Results for crystals of space group P3m1: elastic constant C33 and mean nearest-neighbour distance

The table below lists the elastic constant C33 and mean nearest-neighbour distance of 7 crystals of space group P3m1, which I calculated with SevenNet-l3i5 in SevenNet.

```
crystal,C33 (GPa),mean nearest-neighbour distance (Å)
CrWCN,690.67,2.0861
TaNbVC3,452.96,2.1788
AlGa2P3,150.10,2.3745
Zn2CdHgS4,108.78,2.4371
Al2InAs3,106.00,2.5171
Pb3TeSeS,62.15,3.0974
CuAgSn3,61.50,2.7974
```

As a rule, though with some exceptions, I find a lower elastic constant C33 for crystals whose mean nearest-neighbour distance is larger. The tendency does not hold for Pb3TeSeS and CuAgSn3. The mean nearest-neighbour distance of Pb3TeSeS is larger (3.0974 Å, against 2.7974 Å for CuAgSn3). Its elastic constant C33 is higher (62.15 GPa, against 61.50 GPa).